**Calculated volume per atom and density: crystals that contain germanium**

Here 12 crystals that contain germanium are listed with volume per atom and density. These values were calculated in SIESTA 5.4.2 with LDA. The mean atomic mass is not a calculated result. It follows from the formula.

| crystal | volume per atom (Å³) | density (g/cm³) | mean atomic mass (u) |
|---|---|---|---|
| Si5GeC4 (R3m) | 12.0 | 3.6 | 26.11 |
| SiGe5N8 (F-43m) | 9.7 | 6.2 | 35.95 |
| Zr2Si3GeC4 (R3m) | 13.5 | 4.8 | 38.74 |
| Si3Ge (P-4m2) | 20.5 | 3.2 | 39.22 |
| Si3Ge2SnC2 (R3m) | 15.6 | 4.9 | 46.53 |
| GeSeS (P3m1) | 20.4 | 5.0 | 61.22 |
| Ge5C (Imm2) | 18.5 | 5.6 | 62.53 |
| Ge3SnSe3S (Pm) | 22.5 | 5.6 | 75.70 |
| YGe (Cmcm) | 21.6 | 6.2 | 80.77 |
| GeSnTeS (R3m) | 24.8 | 5.9 | 87.75 |
| LiAuGe (P6_3/mmc) | 15.9 | 9.6 | 92.18 |
| GeSnPb2 (P3m1) | 34.0 | 7.4 | 151.44 |

The mean atomic mass and the volume per atom tend to rise together in this table. The tendency fails for LiAuGe and Si3Ge. The mean atomic mass is 92.18 u for LiAuGe and 39.22 u for Si3Ge. The volume per atom is 15.9 Å³ for LiAuGe and 20.5 Å³ for Si3Ge, so that of LiAuGe is smaller. At 34.0 Å³, GeSnPb2 has the largest volume per atom in the table. At the other end stands SiGe5N8, with 9.7 Å³.

The volumes here come from LDA. They are usually slightly too small, so the densities are slightly too high.